## Surface energy and work function calculated for films that contain aluminium

The table below lists the surface energy and work function of 11 films that contain aluminium, all calculated with PBEsol in SIESTA 5.4.2.

```
crystal        crystal structure    film  surface energy (J/m²)  work function (eV)
MgAl(10-10)                 R-3m   5.3 Å                    0.9                 3.6
BaAl4(100)                I4/mmm  11.3 Å                    1.0                 3.1
Al2Au(111)          antifluorite  10.4 Å                    1.3                 4.1
Sc3Al(111)            Cu3Au type  12.6 Å                    1.5                 3.3
Al4CuW(110)                 Cmme   9.0 Å                    1.6                 4.1
Sc2Al(10-10)            P6_3/mmc   8.4 Å                    1.7                 3.2
Al2CoCu(100)              Pmn2_1   6.2 Å                    1.8                 4.6
Al2Ru(10-10)           CdI2 type  14.8 Å                    1.9                 4.2
Al5CoNi4(110)             P4/mmm   8.0 Å                    2.1                 4.6
AlCo(110)              CsCl type   6.0 Å                    2.6                 4.8
V2AlC(10-10)            P6_3/mmc   5.0 Å                    3.2                 4.1
```

- The work function tends to follow the surface energy. Crystals whose surface energy is higher mostly show a larger work function, though not in every case.
- V2AlC(10-10) is an exception: its surface energy is higher than that of Al2CoCu(100) (3.2 J/m² against 1.8 J/m²), yet its work function is smaller, 4.1 eV against 4.6 eV.
- The comparison of Sc2Al(10-10) with Al2Au(111) likewise runs against the trend. The surface energy of Sc2Al(10-10) is higher (1.7 J/m² versus 1.3 J/m²), but its work function of 3.2 eV is smaller than the 4.1 eV of Al2Au(111).
- The work function spans a range from 3.1 eV for BaAl4(100) up to 4.8 eV for AlCo(110).